Listed below are the mean nearest-neighbour distance and longitudinal speed of sound of 9 crystals that contain aluminium. None of the values is taken from experiment: each was calculated with MACE-MPA-0, with MACE 0.3.16 used for the runs.

| crystal | mean nearest-neighbour distance (Å) | longitudinal speed of sound (km/s) |
|---|---|---|
| Ti3AlC2 (P6_3/mmc) | 2.232 | 8.111 |
| TiCrAlC (P-6m2) | 2.204 | 8.037 |
| Al2Co (P4/mmm) | 2.435 | 7.406 |
| MgAl4HgO8 (F-43m) | 1.967 | 7.144 |
| BaTiAl2O6 (R-3) | 1.983 | 6.370 |
| Al2NiCu (P4/mmm) | 2.511 | 6.061 |
| BaZrAl4Si3Ge (Pm) | 2.573 | 5.441 |
| AlCo2Ag (P-6m2) | 2.529 | 5.124 |
| Al2CuPt2 (P3m1) | 2.517 | 4.390 |

The highest longitudinal speed of sound in the table is found for Ti3AlC2, at 8.111 km/s, and the lowest longitudinal speed of sound for Al2CuPt2, at 4.390 km/s. As a rule, though not without exceptions, the longitudinal speed of sound is lower for those crystals whose mean nearest-neighbour distance is larger.

If Ti3AlC2 is compared with MgAl4HgO8, the tendency is seen to be reversed. The mean nearest-neighbour distance of Ti3AlC2 (2.232 Å) is larger than that of MgAl4HgO8 (1.967 Å), whereas its longitudinal speed of sound (8.111 km/s) is higher than that of MgAl4HgO8 (7.144 km/s). The crystals Al2NiCu and Al2CuPt2 have nearly the same mean nearest-neighbour distance (2.511 Å and 2.517 Å), yet their values of longitudinal speed of sound differ clearly: 6.061 km/s against 4.390 km/s. A mean longitudinal speed of sound of 7.506 km/s is obtained for the 3 crystals that contain titanium, and one of 5.928 km/s for the rest. It should be kept in mind that such calculations cannot establish whether every crystal listed can be made. Some are known only on paper.